## Work function and density of states near the Fermi level across films with (001) faces that contain silicon, calculated values

The work function and density of states near the Fermi level of 8 films with (001) faces that contain silicon are tabulated below. I obtained them from calculations with WC, carried out in GPAW 26.7.0. I did not relax the structures in this step. They had been relaxed with PBE beforehand.

| crystal | crystal structure | film | work function (eV) | DOS within 0.2 eV of the Fermi level (states/eV per atom) |
|---|---|---|---|---|
| TiSi(001) | Pnma | 12.5 Å | 4.1 | 0.8 |
| TiSi2(001) | Fddd | 4.3 Å | 4.0 | 0.8 |
| WSi2(001) | I4/mmm | 7.8 Å | 4.5 | 0.6 |
| MoSi2(001) | I4/mmm | 7.9 Å | 4.5 | 0.5 |
| Co2IrRuSi4(001) | – | 9 Å, Ru at the surface | 4.6 | 0.5 |
| Co2PdIrSi4(001) | – | 9 Å, Pd at the surface | 4.7 | 0.5 |
| Co2PtIrSi4(001) | – | 9 Å, Pt at the surface | 4.9 | 0.4 |
| NiSi(001) | P2_13 | 9.0 Å | 4.8 | 0.4 |

I see a tendency for the density of states near the Fermi level to run against the work function: where the work function is larger, the density of states near the Fermi level is mostly lower. I find the largest work function for Co2PtIrSi4(001), 4.9 eV, and the smallest work function for TiSi2(001), 4.0 eV.